**The density, density of states near the Fermi level and band gap of crystals that contain phosphorus**

This section treats 11 crystals that contain phosphorus. The table gives their density, density of states near the Fermi level and band gap, each computed with r2SCAN in VASP 6.6.1.

```
crystal      structure  density (g/cm³)  DOS within 0.2 eV of the Fermi level (states/eV per atom)  band gap (eV)
Zn6AsP3           R-3m              5.0                                                      0.103            0.0
MgCuPBr         P4/mmm              4.5                                                      0.602            0.0
Sr2Ti2P2OF2     I4/mmm              4.2                                                      0.377            0.0
Th2BiPTe2        P-4m2              9.2                                                      0.380            0.0
Mg4PbAs2P2      P4/mmm              3.9                                                      0.628            0.0
Al2SbP3           P3m1              3.1                                                      0.239            0.0
Zn3InAs2P        P-6m2              5.6                                                      0.385            0.0
GaIn3P4          I-43m              5.6                                                      0.295            0.0
ZrHf3PC3          Pmmm             10.3                                                      0.194            0.0
Zn2PF            P-6m2              4.5                                                      0.055            0.0
Mg4PbBi2P2      P4/mmm              5.2                                                      0.559            0.0
```

The data reveal no systematic link between the density of states near the Fermi level and the density. ZrHf3PC3 shows the highest density in the table (10.3 g/cm³), while Al2SbP3 shows the lowest (3.1 g/cm³). Consider Sr2Ti2P2OF2 and Th2BiPTe2. Their density of states near the Fermi level nearly coincides at 0.377 states/eV per atom and 0.380 states/eV per atom, while the density takes the distinct values 4.2 g/cm³ and 9.2 g/cm³.